# Crystals that contain oxygen: birefringence, refractive index and band gap

Recorded below are the birefringence, refractive index and band gap of 15 crystals that contain oxygen. Every value was calculated with PBEsol using the unnamed code.

```json
[
  {"crystal": "Ga2CdO4", "structure": "spinel", "birefringence, extraordinary less ordinary index": 0.000, "long-wavelength refractive index": 2.150, "band gap (eV)": 1.7},
  {"crystal": "LaLuAl2O6", "structure": "P4/mmm", "birefringence, extraordinary less ordinary index": 0.000, "long-wavelength refractive index": 2.190, "band gap (eV)": 3.2},
  {"crystal": "HfSiO4", "structure": "P-6m2", "birefringence, extraordinary less ordinary index": 0.006, "long-wavelength refractive index": 1.504, "band gap (eV)": 4.9},
  {"crystal": "Ba4MgO5", "structure": "I4/m", "birefringence, extraordinary less ordinary index": 0.010, "long-wavelength refractive index": 2.100, "band gap (eV)": 2.2},
  {"crystal": "La2MgTiO6", "structure": "R-3", "birefringence, extraordinary less ordinary index": -0.069, "long-wavelength refractive index": 2.307, "band gap (eV)": 3.3},
  {"crystal": "Sr3CaO4", "structure": "Pm-3m", "birefringence, extraordinary less ordinary index": 0.000, "long-wavelength refractive index": 1.969, "band gap (eV)": 3.2},
  {"crystal": "Ba2TiSiO6", "structure": "Fm-3m", "birefringence, extraordinary less ordinary index": 0.000, "long-wavelength refractive index": 2.366, "band gap (eV)": 2.4},
  {"crystal": "Ba2ZnMoO6", "structure": "Fm-3m", "birefringence, extraordinary less ordinary index": 0.000, "long-wavelength refractive index": 2.329, "band gap (eV)": 2.2},
  {"crystal": "CuScO2", "structure": "R-3m", "birefringence, extraordinary less ordinary index": -0.166, "long-wavelength refractive index": 2.474, "band gap (eV)": 2.2},
  {"crystal": "LiTaNbAgO6", "structure": "R3", "birefringence, extraordinary less ordinary index": -0.056, "long-wavelength refractive index": 2.485, "band gap (eV)": 2.1},
  {"crystal": "BeTeO4", "structure": "I-4", "birefringence, extraordinary less ordinary index": 0.054, "long-wavelength refractive index": 1.768, "band gap (eV)": 2.8},
  {"crystal": "Ba2SrCaNb2O9", "structure": "P-3m1", "birefringence, extraordinary less ordinary index": -0.114, "long-wavelength refractive index": 2.128, "band gap (eV)": 3.0},
  {"crystal": "ThSn2O6", "structure": "P-31m", "birefringence, extraordinary less ordinary index": -0.054, "long-wavelength refractive index": 2.074, "band gap (eV)": 3.2},
  {"crystal": "LiTaO3", "structure": "R-3", "birefringence, extraordinary less ordinary index": -0.352, "long-wavelength refractive index": 2.044, "band gap (eV)": 4.5},
  {"crystal": "TiGe3O8", "structure": "P-4m2", "birefringence, extraordinary less ordinary index": 0.002, "long-wavelength refractive index": 1.593, "band gap (eV)": 3.5}
]
```

HfSiO4 shows the largest band gap in the table (4.9 eV), Ga2CdO4 the smallest (1.7 eV). Sorting the table by band gap shows the refractive index decreasing for the most part. The tendency fails for La2MgTiO6 relative to BeTeO4: the band gap is larger for La2MgTiO6 (3.3 eV, as against 2.8 eV), whereas the refractive index is higher (2.307, as against 1.768).

Calculations of this kind do not show whether all of these crystals can be made, and some of them exist only on paper.